Calculations were carried out with tblite at the GFN1-xTB level for 18 germanium vacancies. The maximum shift of a host atom and outward shift of the neighbours obtained are listed below.

```
crystal	crystal structure	defect	max. shift of a host atom (Å)	mean outward shift of neighbours (Å)
SiGe2Sn	P3m1	Ge vacancy (next to 1 Si and 3 Sn), cell of 31 atoms	1.18	-0.74
Si6Ge5C	P3m1	Ge vacancy (site 4 of 5), cell of 35 atoms	2.81	-0.67
Si4Ge5Sn	Cm	Ge vacancy (site 3 of 5), cell of 29 atoms	1.91	-0.52
Ge3Sn	P6_3mc	Ge vacancy (next to 1 Ge and 3 Sn), cell of 31 atoms	0.61	-0.45
Si3Ge3SnC	R3m	Ge vacancy (site 1 of 3), cell of 31 atoms	0.48	-0.45
Si3Ge	Cmcm	Ge vacancy, +2.4% biaxial strain in the (010) plane, cell of 31 atoms	0.61	-0.42
Si2Ge3Sn	P3m1	Ge vacancy (next to 1 Si and 3 Sn), cell of 23 atoms	0.58	-0.37
Ge2Sn	P3m1	Ge vacancy (next to 1 Ge and 3 Sn), cell of 23 atoms	0.60	-0.36
SiGe	Cm	Ge vacancy (site 3 of 4), −2% biaxial strain in the (11-20) plane, cell of 31 atoms	0.62	-0.35
GeC3	P-4m2	Ge vacancy, cell of 31 atoms	0.53	-0.28
Si3Ge5Sn2	I-4m2	Ge vacancy (site 1 of 3), cell of 29 atoms	0.28	-0.17
SiGe5	R3	Ge vacancy (site 5 of 6), cell of 23 atoms	0.19	-0.11
Si3Ge4Sn	Pmm2	Ge vacancy (next to 4 Si), cell of 31 atoms	0.22	-0.10
SiGe15	Pm	Ge vacancy (site 14 of 15), cell of 31 atoms	0.12	-0.10
SiGe11	Cm	Ge vacancy (site 7 of 11), cell of 23 atoms	0.12	-0.08
Si5Ge7	Cm	Ge vacancy (site 7 of 7), cell of 23 atoms	0.14	-0.04
SiGe7	Pmm2	Ge vacancy (site 1 of 5), +3% biaxial strain in the (100) plane, cell of 31 atoms	0.32	0.00
Si2GeC	P3m1	Ge vacancy, +2% biaxial strain in the (0001) plane, cell of 35 atoms	0.38	0.17
```

The largest outward shift of the neighbours in the table is found for the Ge vacancy in Si2GeC (0.17 Å), and the smallest for the Ge vacancy in SiGe2Sn (-0.74 Å). Where the maximum shift of a host atom is larger, the outward shift of the neighbours is mostly smaller. Not every pair fits. For the Ge vacancy in SiGe the maximum shift of a host atom is 0.62 Å and the outward shift of the neighbours is -0.35 Å. For the Ge vacancy in Si3Ge3SnC they are 0.48 Å and -0.45 Å. The outward shift of the neighbours of the Ge vacancy in SiGe is larger, although its maximum shift of a host atom is larger. An exception is likewise recorded for the Ge vacancy in Si2GeC relative to the Ge vacancy in SiGe15. The larger maximum shift of a host atom belongs to the Ge vacancy in Si2GeC, at 0.38 Å against 0.12 Å, yet an outward shift of the neighbours of 0.17 Å is obtained for the Ge vacancy in Si2GeC, which is larger than the -0.10 Å of the Ge vacancy in SiGe15.